# Crystals of space group P-6m2: effective hole mass, effective electron mass and Poisson's ratio

The table that follows gathers 8 crystals of space group P-6m2 together with their effective hole mass, effective electron mass and Poisson's ratio. The values are not measured but calculated, with r2SCAN as implemented in the unnamed plane-wave code.

| crystal | hole mass (mₑ) | electron mass (mₑ) | Poisson's ratio |
|---|---|---|---|
| LaScIn2O6 | 0.884 | 0.3 | 0.4256 |
| ScAlBi2O6 | 1.438 | 0.3 | 0.3619 |
| YAlN2 | 0.291 | 0.2 | 0.3497 |
| AlGaIn2O6 | 1.890 | 0.3 | 0.3059 |
| RbPb2AsBr2 | 0.454 | 0.2 | 0.3044 |
| RbSr2AsBr2 | 0.869 | 0.3 | 0.2631 |
| Na6BiSb | 0.217 | 0.1 | 0.2291 |
| K2ZnCdP2 | 0.187 | 0.1 | 0.2235 |

- Of the crystals in the table, LaScIn2O6 has the highest Poisson's ratio, 0.4256, and K2ZnCdP2 the lowest, 0.2235.
- I find that effective electron mass and Poisson's ratio tend to rise together: where the effective electron mass is larger, the Poisson's ratio is usually higher as well.
- Consider RbSr2AsBr2 and YAlN2. The effective electron mass is 0.3 mₑ for RbSr2AsBr2 and 0.2 mₑ for YAlN2, so RbSr2AsBr2 has the larger effective electron mass. Its Poisson's ratio, however, is lower: 0.2631, as against 0.3497.
- Averaged over the 3 crystals that contain oxygen, the Poisson's ratio is 0.3645. For the remaining crystals the mean is 0.2740.